### Electron affinity, band gap and ionisation energy across films with (101) faces

For 6 films with (101) faces we now have electron affinity, band gap and ionisation energy, calculated at the r2SCAN level in VASP 6.6.1. They are all in the table.

| crystal | crystal structure | film | electron affinity (eV) | band gap (eV) | ionisation energy (eV) |
|---|---|---|---|---|---|
| ZrO2(101) | P4_2/nmc | 11.8 Å | 2.89 | 4.2 | 7.1 |
| ZnGa2S4(101) | I-42m | 18.6 Å | 4.23 | 2.3 | 6.6 |
| SiGe2(101) | I4_1/amd | 7.7 Å, H-capped | 3.17 | 1.5 | 4.7 |
| MgF2(101) | rutile | 10.3 Å | 1.75 | 7.1 | 8.8 |
| Hf2N2O(101) | I4/mmm | 11.2 Å | 2.42 | 2.8 | 5.2 |
| PtS(101) | P4_2/mmc | 12.1 Å | 4.91 | 0.7 | 5.6 |

Of all crystals in the table, MgF2(101) has the largest band gap (7.1 eV) and PtS(101) the smallest band gap (0.7 eV). There is a general tendency for a larger band gap to come with a smaller electron affinity. ZrO2(101) and Hf2N2O(101) don't fit this. The band gap of ZrO2(101) is larger (4.2 eV vs. 2.8 eV), but its electron affinity of 2.89 eV is larger than the 2.42 eV of Hf2N2O(101).